For 9 crystals that contain caesium, the effective electron mass, effective hole mass, minimum direct gap and volume per atom were calculated with PBE, using SIESTA 5.4.2, and are listed below.

```
crystal            electron mass (mₑ)  hole mass (mₑ)  minimum direct gap (eV)  volume per atom (Å³)
CsScSO (Pmm2)                   0.514           0.817                      1.3                 26.97
Cs2CuAuO2 (C2/m)                1.249           0.714                      1.5                 28.99
CsAgCl2 (Cmcm)                  0.390           1.404                      2.9                 30.01
CsYSO (Pmm2)                    0.456           0.934                      1.5                 30.44
Cs4AgRhC4 (P-3m1)               0.516           4.572                      1.0                 30.48
CsKTeCl6 (F-43m)                0.657           2.233                      2.7                 32.65
CsGeI2Br (Pmmm)                 0.206           0.359                      1.9                 40.57
Cs2AgSbI6 (Fm-3m)               0.195           0.334                      1.3                 44.90
CsSnI3 (P4/mbm)                 0.131           0.100                      0.7                 49.28
```

CsSnI3 shows the largest volume per atom in the table, 49.28 Å³. The smallest volume per atom, 26.97 Å³, belongs to CsScSO. The effective electron mass and the volume per atom tend to move in opposite directions: where the effective electron mass is larger, the volume per atom is mostly smaller.

The tendency does not hold for CsKTeCl6 compared with CsAgCl2. Although the effective electron mass of CsKTeCl6 is larger, at 0.657 mₑ against 0.390 mₑ, its volume per atom of 32.65 Å³ is larger than the 30.01 Å³ of CsAgCl2. The mean volume per atom is 44.92 Å³ among the 3 crystals that contain iodine and 29.92 Å³ among the others. PBE tends to overestimate volumes slightly. The resulting densities are therefore slightly underestimated.